Mean nearest-neighbour distance and interlayer binding energy of sheets that contain tellurium

Using VASP with PBE+D3(BJ), we computed the mean nearest-neighbour distance and interlayer binding energy of 13 sheets that contain tellurium, and the table reports the results.

```
crystal                                form  mean nearest-neighbour distance (Å)  binding energy of the two layers (J/m²)
Pt3Te2Se4              parallel, Se over Te                               2.5809                                     0.81
MoTeS                   parallel, S over Mo                               2.5177                                     0.59
Pt2TeS                  parallel, S over Te                               2.4688                                     0.57
ZrTe2      turned 180°, Te over a deeper Te                               2.8937                                     0.47
ZrTeSe           parallel, Te over a hollow                               2.7667                                     0.45
MnBi2Te4      parallel, Te over a deeper Te                               2.9707                                     0.44
GaSbTeSe2           turned 180°, Se over Sb                               2.7623                                     0.44
HfTeSe              turned 180°, Te over Te                               2.7352                                     0.42
InSbTeSe2     parallel, Te over a deeper Se                               2.8514                                     0.40
SiTe2                  parallel, Te over Si                               2.7098                                     0.38
Sb2Te2Se               parallel, Te over Sb                               2.9478                                     0.37
GaTe                turned 180°, Te over Te                               2.5611                                     0.19
GaInTe2             turned 180°, Te over Te                               2.6963                                     0.18
```

The mean nearest-neighbour distance ranges from 2.4688 Å for Pt2TeS to 2.9707 Å for MnBi2Te4. The data give no clear sign that the mean nearest-neighbour distance depends on the interlayer binding energy.